The table lists the calculated surface energy and mean nearest-neighbour distance of 12 films that contain titanium, obtained with SevenNet-l3i5 in SevenNet.

```
crystal,crystal structure,film,surface energy (J/m²),mean nearest-neighbour distance (Å)
TiFeSb4(100),I422,10.0 Å,0.24,2.6486
TiSe(10-10),NiAs type,5.8 Å,0.42,2.5822
TiNbSi2(010),Immm,6.8 Å,1.14,2.6257
TiPtGe(110),half-Heusler,6.4 Å,1.37,2.5488
TiAl(110),P4/mmm,10.0 Å,1.52,2.8189
TiNbC2(110),P4/mmm,8.8 Å,1.74,2.1389
Hf2Ti2CN(010),Cmmm,3.8 Å,1.82,2.1171
TiTaRu2(110),Heusler,4.4 Å,1.86,2.5109
Ti2N(100),rutile,7.4 Å,1.92,2.0536
ZrTiSi2(010),Pmc2_1,5.2 Å,1.96,2.5270
TiSi(001),Pnma,5.0 Å,2.22,2.4764
TiCrC2(11-20),R-3m,4.4 Å,2.82,2.0145
```

Mean nearest-neighbour distance and surface energy tend to move in opposite directions, a larger mean nearest-neighbour distance mostly going with a lower surface energy. The tendency does not hold for TiAl(110) and TiSe(10-10): the mean nearest-neighbour distance of TiAl(110) is larger (2.8189 Å against 2.5822 Å), while its surface energy is higher (1.52 J/m² against 0.42 J/m²). TiAl(110) has the largest mean nearest-neighbour distance in the table, at 2.8189 Å, and TiCrC2(11-20) the smallest, at 2.0145 Å.